# Bulk modulus and minimum optical phonon frequency of crystals of three elements

The table below lists the bulk modulus and minimum optical phonon frequency of 8 crystals of three elements, as calculated with r2SCAN in GPAW 26.7.0.

| crystal | bulk modulus (GPa) | min. optical phonon at Γ (cm⁻¹) |
|---|---|---|
| MnCo2Si (Heusler) | 238.46 | 276 |
| ZrCoAs (half-Heusler) | 164.59 | 220 |
| NbFeSb (half-Heusler) | 178.22 | 208 |
| ZrTaC2 (P4/mmm) | 280.55 | 189 |
| LiPd2Ge (Heusler) | 134.98 | 124 |
| GaAlAs2 (R3m) | 75.33 | 71 |
| Li2CdPb (Heusler) | 36.23 | 68 |
| HgCdSe2 (P-4m2) | 51.02 | 21 |

In general, a higher bulk modulus goes together with a higher minimum optical phonon frequency in this set, although the relation is not strict. ZrTaC2 and ZrCoAs illustrate that the relation is not strict: ZrTaC2 has the higher bulk modulus of the two (280.55 GPa against 164.59 GPa), yet the lower minimum optical phonon frequency (189 cm⁻¹ against 220 cm⁻¹). The bulk modulus ranges from 36.23 GPa for Li2CdPb to 280.55 GPa for ZrTaC2.